The mean nearest-neighbour distance, band gap and density of some crystals of space group Pmn2_1 that contain tellurium

Below are 11 crystals of space group Pmn2_1 that contain tellurium. Their mean nearest-neighbour distance, band gap and density come from calculations with PBE in VASP.

```
crystal	mean nearest-neighbour distance (Å)	band gap (eV)	density (g/cm³)
Ta2Nb2TeC2S	2.386	0.00	10.15
Co2TeC	2.067	0.00	7.92
CrTeC	2.088	0.00	6.88
HgCdTe2	2.872	0.00	6.44
CuAgAs2Te2	2.531	0.00	5.77
In2TeSe	2.749	0.64	5.72
ZnCd2TeSeS	2.572	0.44	5.16
Zn6TeCN2	1.979	0.63	4.71
MgCdTe2	2.830	1.35	4.59
MgZnTe2	2.714	1.56	4.48
Ga2TeS	2.434	0.82	4.33
```

In most cases, a higher density goes with a smaller band gap. There may be exceptions. An exception is In2TeSe. Its density is higher than that of ZnCd2TeSeS, at 5.72 g/cm³ against 5.16 g/cm³. Its band gap is larger, though, at 0.64 eV against 0.44 eV.